For 19 point defects in crystals that contain cadmium, the maximum shift of a host atom and maximum gap near the Fermi level were calculated with PBE in VASP. The results are given in the following table.

```json
[
  {"crystal": "CdMoSnO6", "crystal structure": "P312", "defect": "Li interstitial, cell of 28 atoms", "max. shift of a host atom (Å)": 0.25, "max. gap near the Fermi level (eV)": 2.082},
  {"crystal": "MgCdS2", "crystal structure": "P3m1", "defect": "Mg-on-Cd antisite, cell of 36 atoms", "max. shift of a host atom (Å)": 0.10, "max. gap near the Fermi level (eV)": 2.039},
  {"crystal": "ZnCdC2O6", "crystal structure": "R-3", "defect": "C interstitial, cell of 41 atoms", "max. shift of a host atom (Å)": 0.90, "max. gap near the Fermi level (eV)": 2.005},
  {"crystal": "CdSnF6", "crystal structure": "R-3", "defect": "Sn interstitial, cell of 33 atoms", "max. shift of a host atom (Å)": 0.96, "max. gap near the Fermi level (eV)": 1.834},
  {"crystal": "MgCdSn2O6", "crystal structure": "R3", "defect": "Li interstitial, cell of 41 atoms", "max. shift of a host atom (Å)": 0.29, "max. gap near the Fermi level (eV)": 1.588},
  {"crystal": "Mg4CdO5", "crystal structure": "R-3m", "defect": "O vacancy (site 3 of 3), cell of 39 atoms", "max. shift of a host atom (Å)": 0.13, "max. gap near the Fermi level (eV)": 1.569},
  {"crystal": "ZrCd2O4", "crystal structure": "spinel", "defect": "Zr vacancy, cell of 27 atoms", "max. shift of a host atom (Å)": 0.36, "max. gap near the Fermi level (eV)": 1.566},
  {"crystal": "Zn3Cd2S5", "crystal structure": "R3m", "defect": "S vacancy (site 5 of 5), cell of 29 atoms", "max. shift of a host atom (Å)": 0.71, "max. gap near the Fermi level (eV)": 1.325},
  {"crystal": "Zn5CdS6", "crystal structure": "P3m1", "defect": "Li interstitial, cell of 37 atoms", "max. shift of a host atom (Å)": 0.10, "max. gap near the Fermi level (eV)": 1.263},
  {"crystal": "Zn4CdO5", "crystal structure": "Cm", "defect": "O vacancy (site 4 of 5), cell of 29 atoms", "max. shift of a host atom (Å)": 0.20, "max. gap near the Fermi level (eV)": 1.230},
  {"crystal": "AlInCdO4", "crystal structure": "Imma", "defect": "In vacancy, cell of 27 atoms", "max. shift of a host atom (Å)": 0.19, "max. gap near the Fermi level (eV)": 1.207},
  {"crystal": "Cd4Se3S", "crystal structure": "P-43m", "defect": "S vacancy, cell of 31 atoms", "max. shift of a host atom (Å)": 0.70, "max. gap near the Fermi level (eV)": 1.081},
  {"crystal": "ZnCdTe2", "crystal structure": "P3m1", "defect": "Zn vacancy, cell of 35 atoms", "max. shift of a host atom (Å)": 0.31, "max. gap near the Fermi level (eV)": 0.783},
  {"crystal": "Cd2Sn3O8", "crystal structure": "C2/m", "defect": "Cd-on-Sn antisite (site 2 of 2), cell of 26 atoms", "max. shift of a host atom (Å)": 0.13, "max. gap near the Fermi level (eV)": 0.760},
  {"crystal": "ZnCdSnO4", "crystal structure": "Pmma", "defect": "Zn vacancy, cell of 27 atoms", "max. shift of a host atom (Å)": 0.14, "max. gap near the Fermi level (eV)": 0.616},
  {"crystal": "Cd5HgTe6", "crystal structure": "P3m1", "defect": "Te vacancy (site 5 of 6), cell of 35 atoms", "max. shift of a host atom (Å)": 1.30, "max. gap near the Fermi level (eV)": 0.465},
  {"crystal": "Cd7Se2S5", "crystal structure": "R3m", "defect": "Cd interstitial, cell of 43 atoms", "max. shift of a host atom (Å)": 0.42, "max. gap near the Fermi level (eV)": 0.319},
  {"crystal": "Mg2Cd3Hg3Se8", "crystal structure": "P222", "defect": "Se interstitial, cell of 33 atoms", "max. shift of a host atom (Å)": 1.04, "max. gap near the Fermi level (eV)": 0.288},
  {"crystal": "Mg2ZnCdO4", "crystal structure": "Cm", "defect": "O vacancy (site 6 of 8), cell of 31 atoms", "max. shift of a host atom (Å)": 0.64, "max. gap near the Fermi level (eV)": 0.264}
]
```

No clear relation between maximum gap near the Fermi level and maximum shift of a host atom is apparent in this table.